**Results for crystals of space group I4/mmm, effective electron mass, minimum direct gap and density**

Calculated effective electron mass, minimum direct gap and density are given for 6 crystals of space group I4/mmm. The calculations were done with PBE in SIESTA 5.4.2.

```
crystal,electron mass (mₑ),minimum direct gap (eV),density (g/cm³)
CsBrF,1.504,2.47,4.21
Li3AsO4,1.079,1.59,3.74
K3Cd2Cl7,0.430,2.73,2.71
Na5BrCl4,0.382,4.70,2.30
Mg3Cd2O5,0.211,1.85,5.37
BaAg2S2,0.166,0.95,5.93
```

Crystals with a larger minimum direct gap mostly have a lower density. This is a tendency, not a strict rule. One exception is CsBrF compared with Li3AsO4: CsBrF has the larger minimum direct gap of the two (2.47 eV against 1.59 eV), yet its density is higher (4.21 g/cm³ against 3.74 g/cm³). The density ranges from 2.30 g/cm³ for Na5BrCl4 to 5.93 g/cm³ for BaAg2S2.